The following table holds the formation energy, c-axis lattice thermal conductivity at 300 K and minimum optical phonon frequency of 7 crystals of space group R-3m. Each value was obtained from an r2SCAN calculation in VASP.

| crystal | formation energy (eV/atom) | c-axis lattice thermal conductivity at 300 K (W/(m K)) | min. optical phonon at Γ (cm⁻¹) |
|---|---|---|---|
| MgCN2 | -0.82 | 30.7 | 263.1 |
| BP | -0.39 | 307.0 | 212.3 |
| Mg3Cd2O5 | -2.27 | 5.9 | 76.4 |
| CsScSe2 | -1.84 | 2.1 | 60.8 |
| KBiTe2 | -0.73 | 1.1 | 59.5 |
| CsYSe2 | -2.04 | 1.9 | 57.4 |
| CsLaSe2 | -2.10 | 1.4 | 53.2 |

At 307.0 W/(m K), the c-axis lattice thermal conductivity at 300 K of BP is the highest in the table. At the other end stands KBiTe2, with 1.1 W/(m K). The minimum optical phonon frequency broadly follows the c-axis lattice thermal conductivity at 300 K. BP and MgCN2 form an exception. The c-axis lattice thermal conductivity at 300 K of BP (307.0 W/(m K)) is higher than that of MgCN2 (30.7 W/(m K)). Even so, the minimum optical phonon frequency of BP (212.3 cm⁻¹) is lower than that of MgCN2 (263.1 cm⁻¹).